**Volume per atom and bulk modulus across crystals of space group R3m**

The volume per atom and bulk modulus in this table came from PBE calculations run in CP2K, one for each of the 7 crystals of space group R3m.

```
crystal     volume per atom (Å³)  bulk modulus (GPa)
VGaC2                     12.234               162.5
Sc2PdPtBi2                23.373                92.1
AlBSb2                    24.437                60.7
AlInSbP                   28.232                52.4
GaInSbP                   28.637                51.4
SiSn2Pb                   34.315                37.7
Li3NbTeS3                 30.229                10.2
```

We saw volume per atom run against bulk modulus in the main, so that a higher bulk modulus usually went with a smaller volume per atom. An exception we marked was SiSn2Pb. Its bulk modulus of 37.7 GPa was higher than the 10.2 GPa of Li3NbTeS3, but its volume per atom of 34.315 Å³ came out larger than the 30.229 Å³ of Li3NbTeS3. SiSn2Pb stood out with the largest volume per atom of the set, 34.315 Å³, and VGaC2 with the smallest volume per atom, 12.234 Å³.

The densities from PBE were probably slightly low, since PBE usually gives volumes slightly larger than measured.